Band gaps of crystals that contain phosphorus

For this exercise we take 13 crystals that contain phosphorus and tabulate their band gaps, values that were calculated with PBEsol using Elk 10.4.9. The crystal structures used here had been relaxed beforehand with another method, PBE. The mean atomic mass in the table is not a result of the calculations but follows directly from the formula.

```
crystal	structure	mean atomic mass (u)	band gap (eV)
InP	NiAs type	73	0.00
Ga3SbAsP	Imm2	73	0.00
AlGaIn2As2P2	Pm	67	0.27
GaIn2P3	I-4m2	65	0.54
GaInP2	P-4m2	62	0.67
AlInP2	P-4m2	51	1.48
GaP	rock salt	50	0.00
Ga2PN	P-4m2	46	0.00
Sc2BeP2Se	P-6m2	40	0.45
AlP	rock salt	29	0.00
Al2PN	P-4m2	25	0.00
BP	wurtzite	21	0.91
B2PN	P-4m2	17	0.36
```

In this set of crystals, knowing the band gap tells us little about the mean atomic mass.